Crystals that contain manganese: calculated longitudinal speed of sound and density

For 11 crystals that contain manganese, the longitudinal speed of sound and density were determined by calculation. The method was SevenNet-0 and the code was SevenNet. The mean atomic mass requires no calculation, as it is fixed by the chemical formula.

```
crystal      structure  longitudinal speed of sound (km/s)  mean atomic mass (u)  density (g/cm³)
Mn4Co8PbSb3      Pm-3m                                4.71                 78.98             9.57
Mn3ZnF8           P2/m                                5.47                 31.85             3.95
MnFeCoPt          Pmmm                                4.87                 91.20            12.18
MnInAsSe           R3m                                3.77                 80.91             4.81
MnZnS2             R3m                                5.03                 46.11             3.62
Mn5In6Co          Immm                                3.64                 85.21             7.27
Mn2SiGe           P2_1                                5.28                 52.65             7.05
Mn5Al2            R-3m                                5.43                 46.95             6.57
Mn4Co8Pb3Sb      Pm-3m                                4.45                 89.66            10.63
MnCo3            P-6m2                                6.00                 57.93             9.29
Mn3ZnGe2        P6/mmm                                4.08                 62.58             6.97
```

On the whole, the data show an inverse tendency, with a lower longitudinal speed of sound mostly found alongside a higher mean atomic mass. One exception is MnFeCoPt relative to MnInAsSe. The mean atomic mass is 91.20 u for MnFeCoPt and 80.91 u for MnInAsSe, but the longitudinal speed of sound of MnFeCoPt, 4.87 km/s, is higher than the 3.77 km/s of MnInAsSe. Of the crystals considered, MnCo3 has the highest longitudinal speed of sound, at 6.00 km/s, whereas Mn5In6Co has the lowest, at 3.64 km/s.